The table lists the mean nearest-neighbour distance, basal-plane Drude plasma energy and basal-plane product of resistivity and mean free path of 10 crystals of space group P-6m2, calculated with r2SCAN in the unnamed plane-wave code.

```json
[
  {"crystal": "V2CN", "mean nearest-neighbour distance (Å)": 1.966, "basal-plane Drude plasma energy (eV)": 3.824, "basal-plane product of resistivity and mean free path (×10⁻¹⁶ Ω m²)": 14.596},
  {"crystal": "TaVN2", "mean nearest-neighbour distance (Å)": 2.124, "basal-plane Drude plasma energy (eV)": 2.589, "basal-plane product of resistivity and mean free path (×10⁻¹⁶ Ω m²)": 26.146},
  {"crystal": "TiTaN2", "mean nearest-neighbour distance (Å)": 2.160, "basal-plane Drude plasma energy (eV)": 3.403, "basal-plane product of resistivity and mean free path (×10⁻¹⁶ Ω m²)": 17.404},
  {"crystal": "NbRuN2", "mean nearest-neighbour distance (Å)": 2.180, "basal-plane Drude plasma energy (eV)": 3.888, "basal-plane product of resistivity and mean free path (×10⁻¹⁶ Ω m²)": 9.007},
  {"crystal": "HfTaN2", "mean nearest-neighbour distance (Å)": 2.219, "basal-plane Drude plasma energy (eV)": 3.655, "basal-plane product of resistivity and mean free path (×10⁻¹⁶ Ω m²)": 19.779},
  {"crystal": "ZrTaN2", "mean nearest-neighbour distance (Å)": 2.224, "basal-plane Drude plasma energy (eV)": 3.588, "basal-plane product of resistivity and mean free path (×10⁻¹⁶ Ω m²)": 19.681},
  {"crystal": "InCu2Ag", "mean nearest-neighbour distance (Å)": 2.533, "basal-plane Drude plasma energy (eV)": 8.098, "basal-plane product of resistivity and mean free path (×10⁻¹⁶ Ω m²)": 8.917},
  {"crystal": "NiRu5", "mean nearest-neighbour distance (Å)": 2.588, "basal-plane Drude plasma energy (eV)": 7.642, "basal-plane product of resistivity and mean free path (×10⁻¹⁶ Ω m²)": 4.978},
  {"crystal": "TiTaAg2", "mean nearest-neighbour distance (Å)": 2.839, "basal-plane Drude plasma energy (eV)": 4.657, "basal-plane product of resistivity and mean free path (×10⁻¹⁶ Ω m²)": 10.784},
  {"crystal": "ZrTi", "mean nearest-neighbour distance (Å)": 2.951, "basal-plane Drude plasma energy (eV)": 3.599, "basal-plane product of resistivity and mean free path (×10⁻¹⁶ Ω m²)": 15.454}
]
```

The largest basal-plane product of resistivity and mean free path is found for TaVN2, the smallest basal-plane product of resistivity and mean free path for NiRu5. The data show a general trend of basal-plane Drude plasma energy falling with increasing basal-plane product of resistivity and mean free path. HfTaN2 deviates from this trend: its basal-plane product of resistivity and mean free path (19.779 ×10⁻¹⁶ Ω m²) exceeds that of TiTaN2 (17.404 ×10⁻¹⁶ Ω m²), yet its basal-plane Drude plasma energy (3.655 eV) is higher than that of TiTaN2 (3.403 eV). For NbRuN2 and InCu2Ag, basal-plane product of resistivity and mean free path agrees closely (9.007 ×10⁻¹⁶ Ω m² against 8.917 ×10⁻¹⁶ Ω m²), but basal-plane Drude plasma energy does not (3.888 eV against 8.098 eV).